Calculated change in volume per atom and substitution energy of aluminium-doped crystals

We report here the change in volume per atom and substitution energy of 16 aluminium-doped crystals, as calculated at the r2SCAN level in GPAW 26.7.0.

```
crystal	crystal structure	defect	change in volume (%)	substitution energy (eV)
Si4GeC	P3m1	Al-doped, cell of 24 atoms	-0.641	0.1
Si4GeC3	Pmm2	Al-doped, cell of 32 atoms	-0.047	-1.4
SrGaSiH	P3m1	Al-doped, cell of 36 atoms	0.169	-0.1
HfGe5N8	I-4	Al-doped, cell of 28 atoms	0.205	-1.6
Si	Ia-3	Al-doped, cell of 32 atoms	0.315	0.6
Si3Ge5	P3m1	Al-doped, cell of 32 atoms	0.347	0.4
SiGe3	P3m1	Al-doped, cell of 36 atoms	0.399	0.4
Si5Ge6Sn	Pm	Al-doped, cell of 24 atoms	0.834	0.3
Si7Ge	I-42m	Al-doped, cell of 32 atoms	0.854	0.9
Si2Ge3Sn	Pmn2_1	Al-doped, cell of 24 atoms	0.884	0.1
HfSiC2	R3m	Al-doped, cell of 28 atoms	0.991	0.7
ZrSiC2	R3m	Al-doped, cell of 28 atoms	1.009	0.7
WSiC2	P6_3mc	Al-doped, cell of 32 atoms	1.020	-0.1
Zn2SeS	P6_3mc	Al-doped, cell of 32 atoms	1.132	1.3
Si2Ge	P3m1	Al-doped, cell of 24 atoms	1.188	0.8
C	diamond	Al-doped, cell of 32 atoms	5.816	7.1
```

Values of the substitution energy range from −1.6 eV for Al-doped HfGe5N8 to 7.1 eV for Al-doped C. Crystals with a higher substitution energy generally have a larger change in volume per atom as well. This tendency is not without exceptions. Al-doped Si has a higher substitution energy than Al-doped WSiC2 (0.6 eV against −0.1 eV), yet its change in volume per atom is smaller (0.315 % against 1.020 %). The defects are neutral, and their energies are for atoms exchanged with the pure elements.